Calculated values of mean nearest-neighbour distance, degree of spin polarisation near the Fermi level and density of states near the Fermi level for 8 crystals that contain vanadium follow. Method: vdW-DF-cx, program: SIESTA 5.4.2.

| crystal | mean nearest-neighbour distance (Å) | degree of spin polarisation (%) | DOS within 0.2 eV of the Fermi level (states/eV per atom) |
|---|---|---|---|
| ScVI6 (P-31m) | 2.79 | 99.6 | 0.76 |
| ScVAs2I2 (Cm) | 2.63 | 75.8 | 0.33 |
| VMoI6 (P-31m) | 2.77 | 69.9 | 0.61 |
| VCrTe4 (P2/m) | 2.71 | 68.6 | 0.75 |
| VPtTe2S2 (P2/m) | 2.50 | 41.9 | 0.48 |
| VAlBi (P3_112) | 2.81 | 33.0 | 0.63 |
| VGaAs2I2 (Cm) | 2.60 | 32.3 | 0.47 |
| VAlAs2I2 (Cm) | 2.59 | 19.6 | 0.34 |

The mean nearest-neighbour distance and the density of states near the Fermi level tend to increase together across the table. The trend breaks for ScVAs2I2 and VPtTe2S2. Although the mean nearest-neighbour distance of ScVAs2I2 is larger, at 2.63 Å against 2.50 Å, its density of states near the Fermi level of 0.33 states/eV per atom is lower than the 0.48 states/eV per atom of VPtTe2S2. Averaged over the 3 crystals that contain arsenic, the density of states near the Fermi level is 0.38 states/eV per atom. The remaining entries average 0.65 states/eV per atom.